A table of point defects in crystals that contain palladium with change in volume per atom and distance to the site's neighbours

The change in volume per atom and distance to the site's neighbours below are computed values. We got them with PET-OMat-S in UPET, for 9 point defects in crystals that contain palladium.

```
crystal     crystal structure                      defect  change in volume (%)  mean distance to neighbours (Å)
Pd                        fcc                    12.5% Cu                -2.680                            2.763
Pd3Ru3Re2                C2/m  Fe-doped, cell of 32 atoms                -0.387                            2.729
Pd4Se3S5                   R3                       10% I                 2.697                            2.709
LiPd2Sn               Heusler  Co-doped, cell of 32 atoms                -0.954                            2.692
FeCoNiPd                 Pmmm                      25% Cu                 0.609                            2.617
Co2PdPtSi4                 Pm  Ni-doped, cell of 32 atoms                 0.132                            2.543
SrPd2Ge2               I4/mmm  Pt-doped, cell of 25 atoms                 0.006                            2.535
PdPtSi                  I-4m2  Cu-doped, cell of 24 atoms                -0.501                            2.462
CoPdIr2Si8               Cmmm  Cu-doped, cell of 24 atoms                -0.929                            2.445
```

The change in volume per atom runs from -2.680 % for Pd with 12.5% Cu up to 2.697 % for Pd4Se3S5 with 10% I. The distance to the site's neighbours doesn't tell you much about the change in volume per atom here. They aren't related in any clear way.